For this exercise, 15 crystals with the cubic perovskite structure were calculated with PBE in SIESTA, and the table gives their elastic constant C11, elastic constant C12 and lattice parameter a.

```
crystal,C11 (GPa),C12 (GPa),a (Å)
KNiF3,143.9,42,4.063
KPdF3,126.8,48,4.284
KZnF3,153.0,53,4.132
BaSnO3,251.7,67,4.214
KNbO3,369.9,70,4.032
SnPbO3,260.6,77,4.156
ZnCuH3,64.5,81,3.523
CaRuO3,320.2,95,3.924
SrFeO3,253.3,97,3.853
CaTiO3,330.5,99,3.889
LaAlO3,332.4,117,3.821
RuPbO3,256.8,123,3.998
TiInO3,277.6,124,3.922
AgWO3,424.8,124,3.942
AlInO3,277.9,129,3.727
```

Here the elastic constant C12 and the lattice parameter a tend to move in opposite directions. Check AgWO3 and ZnCuH3 for yourself. AgWO3 has the higher elastic constant C12 (124 GPa, against 81 GPa for ZnCuH3), yet its lattice parameter a (3.942 Å) is larger than that of ZnCuH3 (3.523 Å). Looking down the elastic constant C12 column, the largest value belongs to AlInO3 (129 GPa) and the smallest to KNiF3 (42 GPa).